**Calculated elastic constant C13, bulk modulus and mean nearest-neighbour distance for crystals of space group R-3m**

Below are 15 crystals of space group R-3m. For each, elastic constant C13, bulk modulus and mean nearest-neighbour distance were computed with EAM in LAMMPS 22 Jul 2025.

```
crystal    C13 (GPa)  bulk modulus (GPa)  mean nearest-neighbour distance (Å)
Pd2Pt3           213              269.51                                2.746
Ta2W4Mo          173              259.72                                2.732
ZrTaW2Mo4        166              241.76                                2.746
CoNiPt2          162              221.99                                2.598
Co3NiPd4         125              182.28                                2.640
Ta6Co7           113              170.14                                2.555
CoNi3Pd4         113              164.30                                2.638
Co2Ni2Pd         111              171.58                                2.506
Ni6Pt            110              178.80                                2.487
NiCu2Pt           95              152.55                                2.528
Co2Ni2Ag          93              143.93                                2.510
Fe5Co4Ni          93              175.60                                2.454
Ni5Cu3            85              160.29                                2.511
Ti3Mo2            79              144.88                                2.763
Fe5Cu3            74              125.98                                2.559
```

The bulk modulus of Pd2Pt3 is the highest here, at 269.51 GPa. That of Fe5Cu3 is the lowest, at 125.98 GPa. Where the bulk modulus is higher, the elastic constant C13 is mostly higher too. Compare Fe5Co4Ni with CoNi3Pd4. The bulk modulus is 175.60 GPa for Fe5Co4Ni and 164.30 GPa for CoNi3Pd4. The elastic constant C13 is 93 GPa and 113 GPa. So Fe5Co4Ni has the higher bulk modulus and yet the lower elastic constant C13. The 3 crystals that contain tantalum have a mean bulk modulus of 223.87 GPa. The others average 174.31 GPa.